### Computed density, maximum zone-centre phonon frequency without LO shift and minimum optical phonon frequency for a set of crystals of space group P-6m2

Here we look at 9 crystals of space group P-6m2. Their density, maximum zone-centre phonon frequency without LO shift and minimum optical phonon frequency, as listed below, are results of calculations with PET-OMat-S, performed in UPET.

| crystal | density (g/cm³) | max. phonon at Γ, no LO shift (cm⁻¹) | min. optical phonon at Γ (cm⁻¹) |
|---|---|---|---|
| Ta2W3CN4 | 15.2 | 703 | 51.17 |
| Li6TeC | 2.4 | 559 | -95.39 |
| Zr3Hf2Ga | 8.8 | 206 | 40.62 |
| In2Cu2AgAu | 10.2 | 172 | -47.85 |
| AlW6SiC4 | 13.6 | 677 | 46.43 |
| BaLa3Sb3S | 4.9 | 251 | 40.02 |
| Co6WMo | 11.5 | 292 | 119.64 |
| Y2NiSnS6 | 3.9 | 402 | -70.84 |
| AlCd3 | 7.0 | 154 | 17.15 |

When we compare minimum optical phonon frequency and density, we find that the two tend to rise together: a higher minimum optical phonon frequency mostly goes with a higher density. The tendency does not hold for every pair. Compare BaLa3Sb3S and In2Cu2AgAu: BaLa3Sb3S has the higher minimum optical phonon frequency (40.02 cm⁻¹ against -47.85 cm⁻¹), while its density is lower (4.9 g/cm³ against 10.2 g/cm³).

It is customary to report imaginary phonon frequencies as negative values, and the table follows that practice. A negative frequency therefore shows that the structure is not stable in this form. Whether all of these crystals can be made is a question that calculations of this kind do not answer. Some of them exist only on paper.